The table lists the formation energy, density and volume per atom of 7 crystals of space group P6_3/mmc. The values were calculated with PBE in VASP.

| crystal | formation energy (eV/atom) | density (g/cm³) | volume per atom (Å³) |
|---|---|---|---|
| VN | -1.1157 | 6.2 | 8.68 |
| TiC | -0.6442 | 4.1 | 12.14 |
| TiPd3 | -0.6441 | 10.1 | 15.10 |
| Pt2Ge | -0.2153 | 16.0 | 15.99 |
| Re2C | -0.0725 | 18.2 | 11.70 |
| BaCu | -0.0689 | 4.6 | 36.38 |
| BeAgAs | 0.0926 | 6.3 | 16.98 |

Among these crystals, the formation energy is highest for BeAgAs and lowest for VN. The values are 0.0926 eV/atom and -1.1157 eV/atom. Most crystals with a higher formation energy also show a larger volume per atom. Re2C goes against this tendency when set beside TiPd3. Its formation energy is higher (-0.0725 eV/atom against -0.6441 eV/atom). Its volume per atom is smaller (11.70 Å³ against 15.10 Å³).